## Table of band gap and electronic permittivity for crystals that contain oxygen

Listed here are the band gap and electronic permittivity of 14 crystals that contain oxygen. All values were obtained from AK13 calculations run in VASP. All structures were relaxed with r2SCAN before these calculations were carried out.

| crystal | band gap (eV) | electronic relative permittivity |
|---|---|---|
| CdSiO3 (R-3) | 3.56 | 3.57 |
| Ca3HfSnO7 (I4mm) | 4.24 | 3.63 |
| Ca2CdO3 (P-3m1) | 3.63 | 3.79 |
| ZnO (P6_3mc) | 1.87 | 3.82 |
| Ba2CuAgO3 (Cm) | 2.49 | 3.85 |
| Ba2Cu2O3 (C2/m) | 2.80 | 3.86 |
| HfCdO3 (R-3) | 4.35 | 3.98 |
| Y2O3 (P-3m1) | 5.33 | 4.04 |
| ZnSnO3 (R3c) | 2.25 | 4.04 |
| BaSnO3 (cubic perovskite) | 1.66 | 4.18 |
| HfO2 (P4_2/nmc) | 5.39 | 4.58 |
| ZrHfO4 (Pmmn) | 4.69 | 4.86 |
| ZrHfO4 (P-4m2) | 4.77 | 4.86 |
| Al2AgAuO4 (P-6m2) | 0.88 | 5.94 |

In terms of band gap, HfO2 comes out on top with 5.39 eV, and Al2AgAuO4 at the bottom with 0.88 eV. No clear relation between electronic permittivity and band gap is seen in this table. Although the electronic permittivity is nearly equal for HfCdO3 (3.98) and ZnSnO3 (4.04), their band gap differs clearly: 4.35 eV against 2.25 eV.